Using VASP with r2SCAN, the work function and density of states near the Fermi level were calculated for 9 films that contain yttrium, and the table below presents them side by side. Before these calculations, the crystal structures had been relaxed with a different method, namely PBEsol.

```
crystal	crystal structure	film	work function (eV)	DOS within 0.2 eV of the Fermi level (states/eV per atom)
YSb(110)	rock salt	8.7 Å	4.014	0.15
La3YSi4(001)	–	12 Å, Y at the surface	3.708	0.83
Y3Ga3Au2Pt4(10-10)	–	11 Å, Au at the surface	3.640	0.51
YNi(010)	Pnma	6.1 Å	3.520	0.61
Y3Au2(100)	P4/mbm	8.0 Å	3.481	1.11
YTaSi2(010)	Pmc2_1	5.3 Å	3.410	0.77
Ac3Y2(110)	–	10 Å, Y at the surface	3.143	1.61
Y5AuTe4(001)	–	9 Å, Y at the surface	3.108	0.67
CsY(10-10)	–	8 Å, Cs at the surface	2.270	1.62
```

Of all the crystals in the table, CsY(10-10) has the highest density of states near the Fermi level, at 1.62 states/eV per atom, whereas YSb(110) has the lowest density of states near the Fermi level, at 0.15 states/eV per atom. As a tendency, the crystals whose work function is larger show a lower density of states near the Fermi level, even if a few do not fit. Compare Y3Au2(100) with Y5AuTe4(001): Y3Au2(100) has the larger work function, 3.481 eV against 3.108 eV, while its density of states near the Fermi level of 1.11 states/eV per atom is higher than the 0.67 states/eV per atom of Y5AuTe4(001). A close similarity in work function does not guarantee one in density of states near the Fermi level. Ac3Y2(110) (3.143 eV) and Y5AuTe4(001) (3.108 eV) are a case in point, with a density of states near the Fermi level of 1.61 states/eV per atom and 0.67 states/eV per atom.